### Results for crystals of four elements: shear modulus and static permittivity

This table holds calculated values of the shear modulus and static permittivity for 10 crystals of four elements, obtained with PBE in VASP.

```
crystal    structure  shear modulus (GPa)  static relative permittivity
BaCaHf2O6       Pmm2                   75                            39
Zn6BeCdS8      P-42m                   32                             9
ZnCdGe2O6         R3                   43                            19
ZnBeCdS3        P3m1                   28                            10
Mg2ZrGeO6         R3                   75                            16
CsSbH2O4        P2_1                    7                             7
ScAl2InN4      P-42m                   70                            11
ScAl2InN4         Pm                   74                            12
ScAl2GaN4         Pm                   81                            11
MgZnSeS         P3m1                   22                             9
```

Where the static permittivity is higher, the shear modulus is mostly higher too. ZnCdGe2O6 and ScAl2GaN4 go against this tendency: ZnCdGe2O6 has the higher static permittivity (19 against 11), yet its shear modulus is lower (43 GPa against 81 GPa). The shear modulus is highest for ScAl2GaN4, at 81 GPa, and lowest for CsSbH2O4, at 7 GPa. Splitting the table, we find a mean shear modulus of 75 GPa for the 3 crystals that contain aluminium and of 40 GPa for the rest.